Each of the 7 films with (11-20) faces in the table has been treated with RPBE in SIESTA 5.4.2, and the band gap, ionisation energy and electron affinity given there are the results of these calculations. Relaxation of the crystal structures had been carried out with PBE before the present calculations.

| crystal | crystal structure | film | band gap (eV) | ionisation energy (eV) | electron affinity (eV) |
|---|---|---|---|---|---|
| Ba3SbN(11-20) | P6_3/mmc | 11.4 Å | 0.693 | 1.24 | 0.5 |
| AlB2P3(11-20) | P3m1 | 3.4 Å | 1.534 | 5.40 | 3.9 |
| Cd2HgSeS2(11-20) | P3m1 | 4.3 Å | 2.067 | 5.57 | 3.5 |
| LaGaO3(11-20) | R-3c | 11.2 Å | 2.666 | 5.84 | 3.2 |
| Zn5Se2S3(11-20) | R3m | 5.9 Å | 2.849 | 6.01 | 3.2 |
| YAlO3(11-20) | R-3c | 10.6 Å | 4.087 | 6.22 | 2.1 |
| Ga2O3(11-20) | R-3 | 10.2 Å | 2.085 | 7.44 | 5.4 |

Broadly speaking, band gap and ionisation energy move together: the crystals whose band gap is larger mostly show a higher ionisation energy. Counter to this trend, the band gap of Zn5Se2S3(11-20) (2.849 eV) is larger than that of Ga2O3(11-20) (2.085 eV), and yet the ionisation energy of Zn5Se2S3(11-20) (6.01 eV) is lower than that of Ga2O3(11-20) (7.44 eV). Of the crystals listed, Ga2O3(11-20) has the highest ionisation energy, at 7.44 eV, and Ba3SbN(11-20) the lowest, at 1.24 eV.